# Crystals that contain lanthanum: elastic constant C12, mean nearest-neighbour distance and elastic constant C11

The table below lists the elastic constant C12, mean nearest-neighbour distance and elastic constant C11 of 21 crystals that contain lanthanum. All values were calculated with MACE-MPA-0 in MACE.

```
crystal      structure  C12 (GPa)  mean nearest-neighbour distance (Å)  C11 (GPa)
LaLuY2O6          P3m1      142.0                                2.308        209
LaYAl2O6         P-3m1      137.7                                1.960        150
La2TiGaO6       P4/mmm      133.1                                2.118        318
LaScNb2O8          I-4      126.3                                1.977        207
La2CdMoO6          R-3      122.3                                2.143        191
La2MnAlO6       P4/mmm      121.6                                2.075        290
La2ScAlO6       P4/mmm      120.4                                2.086        319
NaLaNb2O6       P4/mmm       94.5                                2.178        342
LaB6             Pm-3m       94.2                                1.871        418
LaRu3As2        P6/mmm       86.9                                2.635        238
La2PO2          I4/mmm       85.6                                2.557        177
KLaSn2O6        P4/mmm       74.1                                2.208        269
LaTaSiGeO8       I-4m2       56.8                                1.807        262
La2TlCdAg4      P4/mmm       41.1                                3.152         73
LaCd2Ge2         P-3m1       40.9                                2.846        113
LaLuBiP            R3m       37.6                                2.958        109
LaFePtGe2        I-4m2       31.6                                2.635        155
La4MnFe3Si4      P-4m2       31.6                                2.574        130
La2FeP2Se        P-6m2       30.5                                2.604         53
Li2LaAl3        P6/mmm       28.7                                2.795        102
AcLa7            Fm-3m       16.2                                3.770         36
```

Crystals with a higher elastic constant C11 tended to have a smaller mean nearest-neighbour distance. KLaSn2O6 and LaYAl2O6 went against this. With 269 GPa, KLaSn2O6 had a higher elastic constant C11 than LaYAl2O6, which had 150 GPa. Even so, the mean nearest-neighbour distance of KLaSn2O6, 2.208 Å, was larger than that of LaYAl2O6, 1.960 Å. LaB6 came out with the highest elastic constant C11, 418 GPa, and AcLa7 with the lowest elastic constant C11, 36 GPa. Averaged over the 11 crystals that contain oxygen, the elastic constant C11 was 249 GPa. For the other crystals it was 143 GPa.

Calculations like these said nothing about whether the crystals can all be made. Some of them have never been more than paper structures.